Crystals that contain sulfur and their minimum direct gap and mean nearest-neighbour distance

The minimum direct gap and mean nearest-neighbour distance were calculated for 10 crystals that contain sulfur. The method is PW91. The program is VASP 6.6.1. The mean atomic mass is not a calculated result. It follows from the formula.

\begin{tabular}{lrrrr}
\hline
crystal & structure & minimum direct gap (eV) & mean nearest-neighbour distance (Å) & mean atomic mass (u) \\
\hline
Pb4Te2SeS & P2/m & 0.6 & 3.110 & 149.38 \\
PtTeS & F-43m & 0.8 & 2.519 & 118.25 \\
CdHgS2 & P-4m2 & 0.2 & 2.577 & 94.28 \\
ZnCdSeS & R3m & 1.0 & 2.438 & 72.21 \\
GaAgSeS & I2\_12\_12\_1 & 0.6 & 2.418 & 72.16 \\
MgCdSeS & R3m & 1.6 & 2.519 & 61.94 \\
Mg2Zn4Se5S & P3m1 & 1.5 & 2.476 & 61.42 \\
CdZnS2 & P-4m2 & 1.3 & 2.423 & 60.48 \\
Cs2Sc2SO3 & R-3m & 3.0 & 2.463 & 54.47 \\
LiBS2 & R3m & 1.1 & 1.972 & 20.47 \\
\hline
\end{tabular}

The largest value of the minimum direct gap is 3.0 eV, for Cs2Sc2SO3. The smallest is 0.2 eV, for CdHgS2. The minimum direct gap and the mean atomic mass tend to move in opposite directions. A larger minimum direct gap mostly goes with a lower mean atomic mass. Compare MgCdSeS and LiBS2. MgCdSeS has a larger minimum direct gap, 1.6 eV against 1.1 eV. Yet its mean atomic mass is higher, 61.94 u against 20.47 u.